**Bulk modulus, Young's modulus and lattice parameter a for a set of crystals with the fcc structure**

The table lists the bulk modulus, Young's modulus and lattice parameter a of 7 crystals with the fcc structure, calculated with RPBE in GPAW.

| crystal | bulk modulus (GPa) | Young's modulus (GPa) | a (Å) |
|---|---|---|---|
| Ir | 333.9 | 530.9 | 3.8816 |
| Cu | 121.5 | 120.8 | 3.6853 |
| Pt | 228.1 | 141.7 | 3.9905 |
| Ti | 103.6 | 99.6 | 4.1459 |
| Al | 76.4 | 82.6 | 4.0664 |
| Ru | 288.6 | 450.4 | 3.8252 |
| Ag | 74.4 | 63.6 | 4.2089 |

The largest lattice parameter a in the table belongs to Ag, 4.2089 Å, the smallest to Cu, 3.6853 Å. Crystals with a larger lattice parameter a mostly have a lower bulk modulus. Exceptions exist. For Ir, the lattice parameter a is 3.8816 Å and the bulk modulus 333.9 GPa, for Cu they are 3.6853 Å and 121.5 GPa, so the lattice parameter a of Ir is larger while its bulk modulus is higher.